Here are 14 point defects in crystals that contain cadmium. Their change in volume per atom and distance to the site's neighbours were calculated with PBE in VASP 6.6.1.

| crystal | crystal structure | defect | change in volume (%) | mean distance to neighbours (Å) |
|---|---|---|---|---|
| Zn2CdO3 | P3m1 | Li-doped, cell of 36 atoms | −0.42 | 2.0727 |
| Zn2CdSe3 | P3m1 | 25% Al | 2.75 | 2.5203 |
| MgZnCdO3 | P3m1 | Mn-doped, cell of 24 atoms | 0.79 | 2.2022 |
| HgCdSe2 | P-4m2 | Cu-doped, +0.5% biaxial strain in the (001) plane, cell of 32 atoms | −2.05 | 2.4540 |
| ZnCdHg2Te4 | Pmm2 | 12.5% As | −3.46 | 2.5463 |
| Cd4Te3Se | P-43m | Sb-doped, cell of 32 atoms | −0.15 | 2.7872 |
| Zn3Cd2O5 | Cm | N-doped, cell of 30 atoms | 0.05 | 2.1036 |
| CdHgTeS | P2 | P-doped, cell of 24 atoms | −3.11 | 2.5991 |
| Mg2CdO3 | I-4m2 | 10% Cu | −0.23 | 2.0173 |
| CdTe | wurtzite | 5.56% Bi, −3% biaxial strain in the (0001) plane | 0.56 | 2.8532 |
| BaCd2SeC | P3m1 | As-doped, −1% biaxial strain in the (0001) plane, cell of 30 atoms | −0.29 | 2.6896 |
| Li2CdPd | Heusler | 12.5% In | 0.19 | 2.7480 |
| Mg2ZnCdO4 | Pm | Cu-doped, cell of 32 atoms | −0.26 | 2.0057 |
| Cd | hcp | 4.17% Ag, +2% biaxial strain in the (0001) plane | −1.47 | 3.1346 |

Zn2CdSe3 with 25% Al has the largest change in volume per atom (2.75 %), ZnCdHg2Te4 with 12.5% As the smallest (−3.46 %). In this set, the distance to the site's neighbours shows no clear trend with the change in volume per atom.